Calculated maximum shift of a host atom and gap between filled and empty levels of point defects in crystals that contain oxygen

For each of 9 point defects in crystals that contain oxygen, the table lists the maximum shift of a host atom and gap between filled and empty levels. These are computed values, obtained with PBEsol as implemented in Quantum ESPRESSO.

| crystal | crystal structure | defect | max. shift of a host atom (Å) | gap between filled and empty levels (eV) |
|---|---|---|---|---|
| MgZnO2 | R-3m | Zn-on-Mg antisite, +2.4% biaxial strain in the (0001) plane, cell of 28 atoms | 0.02 | 2.020 |
| ScNbO4 | P2/c | Sc-on-Nb antisite, cell of 24 atoms | 0.12 | 0.000 |
| NaLiNb2O6 | R3 | O vacancy (4-fold site), cell of 39 atoms | 0.15 | 0.114 |
| HfWO4 | P2_1 | O vacancy (site 3 of 4), cell of 23 atoms | 0.19 | 0.081 |
| TiO2 | P4_2/mnm | H interstitial, cell of 25 atoms | 0.26 | 0.000 |
| RbLaAu4O8 | I-4 | O vacancy (site 2 of 2), cell of 27 atoms | 0.43 | 0.950 |
| BPO4 | I-4 | P-on-B antisite, cell of 30 atoms | 0.68 | 3.701 |
| MgCrO4 | Cmcm | Mg-on-Cr antisite, cell of 36 atoms | 0.69 | 0.000 |
| CdO | wurtzite | H interstitial, cell of 37 atoms | 0.84 | 0.000 |

Sorting the crystals by gap between filled and empty levels does not bring the maximum shift of a host atom into any recognisable order.